For 20 films with (11-20) faces, the surface energy and mean nearest-neighbour distance below were calculated with MACE-MPA-0 in MACE.

| crystal | crystal structure | film | surface energy (J/m²) | mean nearest-neighbour distance (Å) |
|---|---|---|---|---|
| ZnInNiBi(11-20) | P3m1 | 6.4 Å | 0.6 | 2.584 |
| Al2In3As2P3(11-20) | R3m | 6.2 Å | 0.6 | 2.461 |
| TlBiS2(11-20) | R-3m | 4.2 Å | 0.2 | 2.705 |
| SbAs(11-20) | R3m | 18.3 Å | 0.5 | 2.682 |
| TiMo3C2N2(11-20) | P-3m1 | 7.1 Å | 2.3 | 2.072 |
| La2ScAlO6(11-20) | R-3 | 8.3 Å | 1.0 | 2.005 |
| ZnCdSeS(11-20) | R3m | 8.2 Å | 0.2 | 2.422 |
| AlBSb2(11-20) | R3m | 6.1 Å | 0.3 | 2.272 |
| Zr2HfNbN4(11-20) | P-6m2 | 6.2 Å | 2.2 | 2.139 |
| TiVC2(11-20) | R-3m | 4.5 Å | 3.1 | 2.017 |
| CsIBr2(11-20) | R-3m | 16.1 Å | 0.1 | 2.996 |
| NiCuSb2(11-20) | P-3m1 | 6.1 Å | 0.7 | 2.551 |
| SrTa2O6(11-20) | P-31m | 7.9 Å | 0.9 | 1.996 |
| SrCeO3(11-20) | P3m1 | 9.6 Å | 0.8 | 2.215 |
| Nb4C3(11-20) | R3m | 4.7 Å | 2.7 | 2.093 |
| NiBi(11-20) | NiAs type | 4.1 Å | 0.6 | 2.601 |
| Al3CuAg(11-20) | P3m1 | 8.4 Å | 0.8 | 2.537 |
| Cd3TeS2(11-20) | P-3m1 | 8.0 Å | 0.3 | 2.634 |
| AlInAsP(11-20) | R3m | 10.3 Å | 0.5 | 2.449 |
| TiSiGeC(11-20) | P3m1 | 3.6 Å | 1.3 | 1.985 |

- Crystals with a higher surface energy mostly have a smaller mean nearest-neighbour distance.
- The tendency does not hold for NiBi(11-20) against ZnCdSeS(11-20). With a surface energy of 0.6 J/m² against 0.2 J/m², NiBi(11-20) still has a mean nearest-neighbour distance of 2.601 Å, which is larger than the 2.422 Å of ZnCdSeS(11-20).
- At 2.996 Å, the mean nearest-neighbour distance of CsIBr2(11-20) is the largest. At 1.985 Å, that of TiSiGeC(11-20) is the smallest.